Using CP2K with PBE, the minimum direct gap and effective electron mass were calculated for 11 crystals of space group Pmm2 that contain oxygen, and the results are collected below. The geometries were not optimised in these runs but taken from relaxations performed with PBEsol. Unlike the other columns, the mean atomic mass is determined by the formula alone.

| crystal | mean atomic mass (u) | minimum direct gap (eV) | electron mass (mₑ) |
|---|---|---|---|
| SrMgZrHfO6 | 48 | 3.319 | 0.5 |
| Ba2ZrTiO6 | 51 | 2.741 | 0.7 |
| Sr2NbBiO6 | 57 | 2.007 | 1.8 |
| LiHf2InO6 | 57 | 2.378 | 0.6 |
| Ba2HfTiO6 | 60 | 2.768 | 1.6 |
| ZrHf3O8 | 63 | 4.697 | 1.0 |
| LaNbPb2O6 | 74 | 2.064 | 0.4 |
| TiPbBi2O6 | 77 | 1.611 | 0.6 |
| ZrPbBi2O6 | 81 | 1.134 | 0.7 |
| LaTaPb2O6 | 83 | 2.060 | 0.4 |
| HfPbBi2O6 | 90 | 1.105 | 0.7 |

Among the crystals listed, ZrHf3O8 has the largest minimum direct gap (4.697 eV) and HfPbBi2O6 the smallest (1.105 eV). A larger minimum direct gap is, for the most part, accompanied by a lower mean atomic mass.

The tendency does not hold for ZrHf3O8 compared with Ba2ZrTiO6. Although the minimum direct gap of ZrHf3O8 is larger, 4.697 eV as opposed to 2.741 eV, its mean atomic mass of 63 u is higher than the 51 u of Ba2ZrTiO6. The 4 crystals that contain bismuth have a mean minimum direct gap of 1.464 eV, compared with 2.861 eV for the rest. It should be borne in mind that such calculations do not show whether every crystal listed can be synthesised. Some are known only as computed structures.